Below are the maximum gap near the Fermi level, change in volume per atom and distance to the site's neighbours of 15 point defects in crystals that contain silicon. All values were calculated with PBEsol using VASP 6.6.1.

\begin{tabular}{lrrrrr}
\hline
crystal & crystal structure & defect & max. gap near the Fermi level (eV) & change in volume (\%) & mean distance to neighbours (Å) \\
\hline
Os2Si3 & Pbcn & P-doped, cell of 40 atoms & 0.5 & 0.0 & 2.63 \\
SiGeSnN4 & Pm & Bi-doped, cell of 28 atoms & 0.5 & 5.8 & 2.17 \\
SiC & R3m & Bi-doped, +2\% biaxial strain in the (111) plane, cell of 32 atoms & 1.3 & 1.3 & 2.17 \\
SnSiO4 & Cmmm & Bi-doped, +1\% biaxial strain in the (001) plane, cell of 24 atoms & 1.0 & 2.0 & 2.16 \\
Si2GeN4 & Pm & Ce-doped, cell of 28 atoms & 1.6 & 5.9 & 2.12 \\
Mg2SiGeN4 & Pc & In-doped, cell of 32 atoms & 3.0 & 2.8 & 2.10 \\
HfSiC2 & P3m1 & Ga-doped, cell of 36 atoms & 0.6 & 1.0 & 2.09 \\
SiO2 & P3\_221 & 5.56\% F & 3.3 & 5.2 & 2.09 \\
AlAgSiO4 & I-4 & Sn-doped, cell of 35 atoms & 1.2 & 3.3 & 2.04 \\
SiGeSn2O8 & Cmmm & Al-doped, cell of 24 atoms & 2.0 & -3.3 & 1.93 \\
TiSiO4 & F-43m & Nb-doped, cell of 24 atoms & 4.0 & 2.4 & 1.87 \\
BeSiN2 & I-42d & O-doped, cell of 32 atoms & 3.1 & 0.0 & 1.85 \\
TiSi5N8 & Pm & O-doped, cell of 28 atoms & 2.2 & 0.5 & 1.82 \\
ZrHfSi2O8 & I-4m2 & 25\% Ga & 5.1 & 2.8 & 1.81 \\
ScTaSi2O8 & I-4m2 & Ge-doped, cell of 36 atoms & 3.6 & 1.4 & 1.73 \\
\hline
\end{tabular}

The largest change in volume per atom in the table belongs to Ce-doped Si2GeN4 (5.9 %), the smallest to Al-doped SiGeSn2O8 (−3.3 %). There is no clear link between distance to the site's neighbours and change in volume per atom among these crystals. The distance to the site's neighbours of Ce-doped Si2GeN4 is 2.12 Å, close to the 2.09 Å of Ga-doped HfSiC2, yet the change in volume per atom is 5.9 % against 1.0 %.